## Table of films with (11-20) faces: mean nearest-neighbour distance and surface energy

The table lists the mean nearest-neighbour distance and surface energy of 9 films with (11-20) faces. All values were calculated with PET-MAD-S 1.6 in UPET 0.3.1.

\begin{tabular}{lrrrr}
\hline
crystal & crystal structure & film & mean nearest-neighbour distance (Å) & surface energy (J/m²) \\
\hline
AlB2(11-20) & P6/mmm & 7.5 Å & 1.919 & 2.421 \\
CuPt(11-20) & R-3m & 8.2 Å & 2.575 & 2.206 \\
WMoN2(11-20) & P-6m2 & 7.1 Å & 2.111 & 2.116 \\
LuMg(11-20) & WC type & 9.8 Å & 3.217 & 1.016 \\
SrAl2GaSi(11-20) & P-3m1 & 6.3 Å & 2.635 & 0.860 \\
InAg3(11-20) & P-6m2 & 7.7 Å & 2.823 & 0.733 \\
BeGeAs2(11-20) & P3m1 & 3.8 Å & 2.225 & 0.628 \\
SrLa(11-20) & WC type & 5.8 Å & 3.706 & 0.567 \\
BiSb(11-20) & R3m & 9.0 Å & 2.962 & 0.385 \\
\hline
\end{tabular}

- A tendency is seen between mean nearest-neighbour distance and surface energy. Where the mean nearest-neighbour distance is larger, the surface energy is mostly lower.
- Against this tendency, the surface energy of LuMg(11-20) (1.016 J/m²) is higher than that of BeGeAs2(11-20) (0.628 J/m²), although LuMg(11-20) has a larger mean nearest-neighbour distance (3.217 Å against 2.225 Å).
- Of all entries, the surface energy of AlB2(11-20) is highest (2.421 J/m²). That of BiSb(11-20) is lowest (0.385 J/m²).